## Table of distance to the site's neighbours and maximum atomic spin moment for a set of point defects in crystals that contain oxygen

The following table gives calculated values for 8 point defects in crystals that contain oxygen. The distance to the site's neighbours and maximum atomic spin moment were computed with r2SCAN, and all runs were performed with VASP 6.6.1.

```
crystal    crystal structure                      defect  mean distance to neighbours (Å)  max. spin moment of an atom (μB)
CrPO4                   Cmcm                      25% Sn                            1.915                               2.8
CrO2                P4_2/mnm  Sc-doped, cell of 24 atoms                            2.048                               2.3
WO3                   P4/ncc  Lu-doped, cell of 32 atoms                            2.115                               1.0
ZnCdO2                    Cm                      25% Cu                            1.996                               0.6
RhBO3                   R-3c  Pt-doped, cell of 40 atoms                            2.080                               0.5
HfO2                  Pca2_1  La-doped, cell of 24 atoms                            2.418                               0.5
PbO                        –               25% Al, sheet                            2.163                               0.1
LaNbSi2O8              I-4m2  Ga-doped, cell of 48 atoms                            1.862                               0.0
```

No clear relation between distance to the site's neighbours and maximum atomic spin moment is apparent in this table. The largest distance to the site's neighbours in the table belongs to La-doped HfO2 (2.418 Å), the smallest to Ga-doped LaNbSi2O8 (1.862 Å).